# Calculated volume per atom and density for crystals of space group Pm-3m

For 15 crystals of space group Pm-3m, the volume per atom and density were calculated at the PBE level using VASP. The results are collected in the following table. The mean atomic mass follows from the formula alone and is not computed.

| crystal | volume per atom (Å³) | mean atomic mass (u) | density (g/cm³) |
|---|---|---|---|
| Si6C | 14.95 | 25.79 | 2.9 |
| Mg4CdS3 | 19.95 | 38.23 | 3.2 |
| BeNi3C | 10.12 | 39.42 | 6.5 |
| Zr3PN3 | 15.49 | 49.52 | 5.3 |
| HoS4 | 28.11 | 58.63 | 3.5 |
| CaB3Sb3 | 19.48 | 62.54 | 5.3 |
| Al3Te3H | 25.17 | 66.39 | 4.4 |
| NbFe3Sn | 20.22 | 75.83 | 6.2 |
| ZnSe7 | 21.86 | 77.27 | 5.9 |
| Hf3AlN4 | 11.28 | 77.31 | 11.4 |
| Cu3AuH | 11.29 | 77.72 | 11.4 |
| Nb4Ga | 21.11 | 88.27 | 6.9 |
| BaCd3Se4 | 28.51 | 98.81 | 5.8 |
| W | 18.25 | 183.84 | 16.7 |
| Hf3PtBi | 26.39 | 187.91 | 11.8 |

Reading down the density column, the highest value is that of W, 16.7 g/cm³, and the lowest value is that of Si6C, 2.9 g/cm³. A higher mean atomic mass mostly goes with a higher density in this table. Compare Al3Te3H and BeNi3C: the mean atomic mass is 66.39 u for Al3Te3H and 39.42 u for BeNi3C, so Al3Te3H has the higher mean atomic mass. Its density, however, is lower: 4.4 g/cm³ against 6.5 g/cm³. The volume per atom of Al3Te3H is 25.17 Å³, that of BeNi3C is 10.12 Å³. This difference outweighs the heavier atoms of Al3Te3H, and so Al3Te3H is less dense than BeNi3C. With PBE, volumes tend to be slightly too large, and densities correspondingly slightly too low.